**Table of c-axis Drude plasma energy, basal-plane product of resistivity and mean free path and formation energy for crystals of two elements**

The table lists the c-axis Drude plasma energy, basal-plane product of resistivity and mean free path and formation energy of 8 crystals of two elements, calculated with PBE in VASP.

\begin{tabular}{lrrrr}
\hline
crystal & structure & c-axis Drude plasma energy (eV) & basal-plane product of resistivity and mean free path (×10⁻¹⁶ Ω m²) & formation energy (eV/atom) \\
\hline
BaAu2 & P6/mmm & 3.2 & 20.64 & -0.77 \\
BaAl4 & I4/mmm & 2.2 & 19.59 & -0.24 \\
PtTe2 & CdI2 type & 3.9 & 19.20 & -0.39 \\
LuAu2 & I4/mmm & 5.2 & 16.29 & -0.85 \\
TiGa & P4/mmm & 4.2 & 8.62 & -0.47 \\
TiAl4 & R-3m & 3.3 & 7.93 & -0.10 \\
Al5Cu & P4/mmm & 9.1 & 5.89 & -0.06 \\
CoRu2 & CdI2 type & 6.8 & 3.70 & 0.18 \\
\hline
\end{tabular}

The formation energy and the basal-plane product of resistivity and mean free path tend to move in opposite directions: a higher formation energy usually comes with a smaller basal-plane product of resistivity and mean free path. BaAl4 and LuAu2 go against this tendency. BaAl4 has the higher formation energy (-0.24 eV/atom against -0.85 eV/atom), yet its basal-plane product of resistivity and mean free path is larger: 19.59 ×10⁻¹⁶ Ω m² against 16.29 ×10⁻¹⁶ Ω m². The formation energy is highest for CoRu2, at 0.18 eV/atom, and lowest for LuAu2, at -0.85 eV/atom.